The table lists mean nearest-neighbour distance and band gap for 10 films that contain indium, calculated at the PBEsol level with the unnamed code.

| crystal | crystal structure | film | mean nearest-neighbour distance (Å) | band gap (eV) |
|---|---|---|---|---|
| InIrSn(110) | – | 9 Å, Sn at the surface | 2.69 | 0.00 |
| AlIn2Cu3O6(100) | C2/m | 5.1 Å | 1.89 | 1.07 |
| Sc9In7Au2Te18(10-10) | – | 11 Å, Au at the surface | 2.83 | 0.00 |
| In2AuSb3(010) | Imm2 | 7.0 Å | 2.75 | 0.00 |
| Ti2In5(100) | – | 10 Å, In at the surface | 2.88 | 0.00 |
| Ga3In2Sb5(11-20) | R3m | 4.4 Å | 2.66 | 0.99 |
| In4Te3(10-11) | R-3m | 7.4 Å | 2.97 | 0.00 |
| GaIn2AsP2(010) | Cc | 18.5 Å | 2.43 | 0.93 |
| In4Ni(110) | Ccce | 10.9 Å | 2.55 | 0.00 |
| Al3InN4(11-20) | P3m1 | 8.0 Å | 1.88 | 1.42 |

The mean nearest-neighbour distance ranges from 1.88 Å for Al3InN4(11-20) to 2.97 Å for In4Te3(10-11). Where the mean nearest-neighbour distance is larger, the band gap is usually smaller. The trend does not hold for Ga3In2Sb5(11-20) and GaIn2AsP2(010): with a larger mean nearest-neighbour distance (2.66 Å against 2.43 Å), Ga3In2Sb5(11-20) has a larger band gap (0.99 eV against 0.93 eV). Despite similar mean nearest-neighbour distances, 2.69 Å and 2.66 Å, the band gap of InIrSn(110) (0.00 eV) differs clearly from that of Ga3In2Sb5(11-20) (0.99 eV).